For each of the 7 crystals that contain nitrogen below, the formation energy, density, mean nearest-neighbour distance and isotopically pure lattice thermal conductivity at 300 K were calculated with PET-MAD-S 1.6, using UPET.

| crystal | structure | formation energy (eV/atom) | density (g/cm³) | mean nearest-neighbour distance (Å) | lattice thermal conductivity at 300 K, single isotopes (W/(m K)) |
|---|---|---|---|---|---|
| ScGaN2 | R-3m | −1.200 | 5.73 | 2.1628 | 4.7 |
| Al4GaN5 | R-3m | −1.225 | 4.86 | 2.0294 | 17.5 |
| ScN | P6_3/mmc | −2.097 | 3.68 | 2.1389 | 70.4 |
| AlN | zinc blende | −1.635 | 3.26 | 1.8925 | 298.8 |
| Mg2PN3 | Cmc2_1 | −1.156 | 3.12 | 1.7814 | 25.2 |
| MgBe2N2 | P-3m1 | −1.230 | 3.09 | 1.8497 | 39.2 |
| Li2CN2 | I4/mmm | −0.818 | 1.53 | 1.5605 | 14.4 |

The formation energy and the isotopically pure lattice thermal conductivity at 300 K tend to move in opposite directions across the table. Compare AlN and ScN: the isotopically pure lattice thermal conductivity at 300 K is higher for AlN (298.8 W/(m K) as opposed to 70.4 W/(m K)), yet the formation energy of AlN is higher, at −1.635 eV/atom against −2.097 eV/atom. The formation energy ranges from −2.097 eV/atom for ScN to −0.818 eV/atom for Li2CN2.